The table below lists the electronic permittivity and volume per atom of 7 crystals of space group C2, calculated with PBEsol in VASP 6.6.1.

\begin{tabular}{lrr}
\hline
crystal & electronic relative permittivity & volume per atom (Å³) \\
\hline
TiC2O6 & 4.06 & 9.8 \\
YHf2InO7 & 3.81 & 15.4 \\
Ti2GeO6 & 3.42 & 17.1 \\
NaCuH2Se2 & 4.24 & 20.8 \\
SiSnSe2S2 & 6.75 & 26.4 \\
SiGeSn2Se4S4 & 6.88 & 26.8 \\
MgGa2Te2Se2 & 8.18 & 28.2 \\
\hline
\end{tabular}

As a rule, though not in every case, the electronic permittivity is higher where the volume per atom is larger. For Ti2GeO6 and TiC2O6 the pattern is reversed: Ti2GeO6 has the larger volume per atom (17.1 Å³ vs 9.8 Å³) but the lower electronic permittivity (3.42 vs 4.06). In terms of volume per atom, the extremes are MgGa2Te2Se2 (28.2 Å³) and TiC2O6 (9.8 Å³).